For each of 7 crystals of space group Imm2 that contain lead, the workflow calculated the bulk modulus and lattice parameter a with PET-MAD-S 1.6, using UPET. The results are collected in the following table.

| crystal | bulk modulus (GPa) | a (Å) |
|---|---|---|
| GeSn5Pb4 | 39 | 4.674 |
| GeSn3Pb2 | 40 | 4.605 |
| Si2Ge3Pb | 63 | 4.076 |
| Si4GePb | 69 | 4.035 |
| GeSnPb2C2 | 71 | 3.884 |
| GePb5C4 | 71 | 3.825 |
| SnPb2C3 | 96 | 3.688 |

The two properties tend to move in opposite directions: where the lattice parameter a is larger, the bulk modulus is usually lower. A mean bulk modulus of 79 GPa is found for the 3 crystals that contain carbon, and one of 53 GPa for the remaining crystals.